# Results for crystals of three elements: minimum optical phonon frequency and minimum direct gap

We calculated minimum optical phonon frequency and minimum direct gap for 9 crystals of three elements. The runs used optB88-vdW in CP2K. Results are in the table. Mean atomic mass is included for reference. It is derived from the formula alone.

```
crystal   structure  min. optical phonon at Γ (cm⁻¹)  minimum direct gap (eV)  mean atomic mass (u)
InTlSe2      I4/mcm                               15                     0.69                   119
InTlTe2      I4/mcm                               21                     0.69                   144
InBN2          P3m1                              120                     0.74                    38
LiCoO2         R-3m                              244                     1.31                    24
BaSnO2         P4mm                              123                     1.40                    72
Sr2PCl         R-3m                               98                     1.47                    60
SrCa2As2      P-3m1                               96                     1.78                    64
RbNbO3         Amm2                               37                     3.04                    45
GaBN2          P3m1                              267                     3.12                    27
```

Sorting by mean atomic mass roughly reverses the order by minimum optical phonon frequency. A higher mean atomic mass mostly means a lower minimum optical phonon frequency. The trend fails for BaSnO2 and RbNbO3. Of the two, BaSnO2 has the higher mean atomic mass, at 72 u against 45 u. Yet its minimum optical phonon frequency of 123 cm⁻¹ is higher than the 37 cm⁻¹ of RbNbO3. The minimum optical phonon frequency of GaBN2 is the highest in the set (267 cm⁻¹). The minimum optical phonon frequency of InTlSe2 is the lowest (15 cm⁻¹). Mean minimum optical phonon frequency: 52 cm⁻¹ for the 3 crystals that contain indium, 144 cm⁻¹ for the rest.